## Calculated density and mean nearest-neighbour distance of crystals that contain antimony

The table lists the calculated density and mean nearest-neighbour distance of 12 crystals that contain antimony, obtained with LDA in VASP. The mean atomic mass is not a calculated result but follows from the chemical formula.

| crystal | structure | density (g/cm³) | mean nearest-neighbour distance (Å) | mean atomic mass (u) |
|---|---|---|---|---|
| K5AuSbP | P6_3mc | 3.4 | 2.967 | 68 |
| Al6SbAs5 | P3m1 | 3.9 | 2.458 | 55 |
| Al3Sb3As5P | P3m1 | 4.5 | 2.512 | 71 |
| Li3Cu2SbO6 | C2/m | 5.4 | 1.987 | 30 |
| In4SbAs2P | R3m | 5.6 | 2.605 | 95 |
| Ga2SbAs | R3m | 5.6 | 2.481 | 84 |
| Ga2In3Sb3As2 | Imm2 | 5.8 | 2.619 | 100 |
| Sb2TeSeS | R3m | 6.1 | 2.810 | 96 |
| Sb2Se2O | P4/nmm | 6.5 | 2.493 | 83 |
| GeBiSbSe4 | I-4m2 | 6.6 | 2.781 | 103 |
| InSb | Pmmn | 7.4 | 3.002 | 118 |
| BiSb | R3m | 8.7 | 2.989 | 165 |

Of the crystals listed, InSb has the largest mean nearest-neighbour distance (3.002 Å) and Li3Cu2SbO6 the smallest mean nearest-neighbour distance (1.987 Å). Mean atomic mass and mean nearest-neighbour distance tend to rise together, a higher mean atomic mass mostly going with a larger mean nearest-neighbour distance. The tendency does not hold for In4SbAs2P and K5AuSbP: the mean atomic mass of In4SbAs2P is higher (95 u against 68 u), while its mean nearest-neighbour distance is smaller (2.605 Å against 2.967 Å).